Table of bulk modulus, longitudinal speed of sound and mean nearest-neighbour distance for crystals of space group Pmm2

Listed below are the bulk modulus, longitudinal speed of sound and mean nearest-neighbour distance of 10 crystals of space group Pmm2. All values were calculated with PET-OMAD-S in UPET.

| crystal | bulk modulus (GPa) | longitudinal speed of sound (km/s) | mean nearest-neighbour distance (Å) |
|---|---|---|---|
| AgPtW2 | 260 | 4.65 | 2.719 |
| ZrTa3Si4 | 164 | 5.15 | 2.639 |
| Ti2NbMoSi4 | 161 | 6.69 | 2.596 |
| GaInSbAs | 50 | 3.85 | 2.580 |
| AlGaSbAs | 56 | 4.57 | 2.525 |
| GaInSbP | 56 | 4.14 | 2.513 |
| HfTi3Si8 | 133 | 7.08 | 2.505 |
| Al2In2As3P | 63 | 4.76 | 2.471 |
| Ga4SbAs2N | 75 | 4.63 | 2.322 |
| GaInSbN | 68 | 3.79 | 2.208 |

The longitudinal speed of sound is highest for HfTi3Si8 (7.08 km/s) and lowest for GaInSbN (3.79 km/s). A higher longitudinal speed of sound mostly goes with a higher bulk modulus. HfTi3Si8 runs against this tendency: its longitudinal speed of sound is higher than that of AgPtW2 (7.08 km/s vs. 4.65 km/s), but its bulk modulus is lower (133 GPa vs. 260 GPa). Likewise, AlGaSbAs has a higher longitudinal speed of sound than GaInSbN (4.57 km/s vs. 3.79 km/s) but a lower bulk modulus (56 GPa vs. 68 GPa). AgPtW2 and AlGaSbAs have nearly the same longitudinal speed of sound (4.65 km/s and 4.57 km/s) but clearly different values of bulk modulus (260 GPa and 56 GPa). For the 3 crystals that contain silicon, the mean longitudinal speed of sound is 6.31 km/s, compared with 4.34 km/s for the rest.